Computed change in volume per atom, distance to the site's neighbours and substitution energy for a set of rhenium-doped crystals that contain nitrogen

The change in volume per atom, distance to the site's neighbours and substitution energy given below for 7 rhenium-doped crystals that contain nitrogen were obtained from PBEsol calculations performed with the unnamed code.

```
crystal  crystal structure                      defect  change in volume (%)  mean distance to neighbours (Å)  substitution energy (eV)
NbN                WC type  Re-doped, cell of 36 atoms                 -0.57                             2.18                     2.945
MoN                 P6_3mc  Re-doped, cell of 32 atoms                 -0.10                             2.15                     1.430
Si3N4                 P31c  Re-doped, cell of 28 atoms                  2.92                             1.95                     5.785
GaN               wurtzite  Re-doped, cell of 36 atoms                  1.12                             2.01                     5.226
HfN              rock salt  Re-doped, cell of 32 atoms                 -0.97                             2.24                     4.860
Ta3N5                 Cmcm  Re-doped, cell of 48 atoms                 -0.38                             2.05                     4.280
WN                 WC type  Re-doped, cell of 36 atoms                  0.52                             2.32                     0.986
```

In most cases, a crystal whose substitution energy is higher has a distance to the site's neighbours that is smaller. Re-doped HfN and Re-doped MoN depart from this trend: Re-doped HfN has the higher substitution energy (4.860 eV against 1.430 eV), yet its distance to the site's neighbours is larger (2.24 Å against 2.15 Å). Re-doped WN shows the largest distance to the site's neighbours of all entries, 2.32 Å. At the other end of the range lies Re-doped Si3N4, with 1.95 Å.

The defect energies correspond to neutral defects, referenced to the pure elements for any atoms added or removed.